Crystals that contain caesium compared by volume per atom, minimum direct gap, formation energy and maximum zone-centre phonon frequency without LO shift

We report here the volume per atom, minimum direct gap, formation energy and maximum zone-centre phonon frequency without LO shift of 6 crystals that contain caesium. Each value comes from a PBEsol calculation run in VASP.

| crystal | volume per atom (Å³) | minimum direct gap (eV) | formation energy (eV/atom) | max. phonon at Γ, no LO shift (cm⁻¹) |
|---|---|---|---|---|
| CsK2Bi (Heusler) | 41.2 | 0.46 | -0.39 | 105 |
| CsSe3Cl (R3m) | 41.8 | 1.11 | -0.43 | 297 |
| Cs3AgS (P6_3/mmc) | 51.6 | 1.72 | -0.45 | 220 |
| CsZnPS4 (I-4) | 29.1 | 2.67 | -0.61 | 500 |
| Cs3BrCl2 (P-6m2) | 42.5 | 4.46 | -1.95 | 144 |
| CsAlMo2O8 (P-3m1) | 17.9 | 3.95 | -2.36 | 996 |

The formation energy and the minimum direct gap tend to move in opposite directions: a higher formation energy usually comes with a smaller minimum direct gap. Not every pair follows the rule. For Cs3BrCl2 the formation energy is -1.95 eV/atom and for CsAlMo2O8 it is -2.36 eV/atom, yet the minimum direct gap of Cs3BrCl2 (4.46 eV) is larger than that of CsAlMo2O8 (3.95 eV). Among these crystals, Cs3BrCl2 has the largest minimum direct gap (4.46 eV), while CsK2Bi has the smallest (0.46 eV).